# The net spin moments per atom of crystals of space group I-4, calculated

Calculated values of net spin moments per atom follow for 11 crystals of space group I-4. Method: PBE. Program: GPAW 26.7.0. Unlike the other columns, mean atomic mass follows from the formula alone.

| crystal | mean atomic mass (u) | net moment per atom (μB) |
|---|---|---|
| MnGa2S4 | 46.09 | 0.7 |
| MnCu2SnS4 | 53.62 | 0.6 |
| BaFeSnTe4 | 117.47 | 0.6 |
| MnGaCu2Se4 | 70.95 | 0.5 |
| BaCoSnSe4 | 90.12 | 0.4 |
| BaCoSnTe4 | 117.91 | 0.4 |
| VPO4 | 24.32 | 0.3 |
| TaOsP2O8 | 46.76 | 0.2 |
| TaOsBi2O8 | 76.43 | 0.1 |
| TaOsSb2O8 | 61.89 | 0.1 |
| TaOsAs2O8 | 54.08 | 0.1 |

No clear pattern links the net spin moment per atom to the mean atomic mass among these crystals. MnGa2S4 and TaOsP2O8 have nearly the same mean atomic mass (46.09 u and 46.76 u) but clearly different net spin moment per atom: 0.7 μB against 0.2 μB. The 4 crystals that contain tantalum have a mean net spin moment per atom of 0.1 μB. The others average 0.5 μB.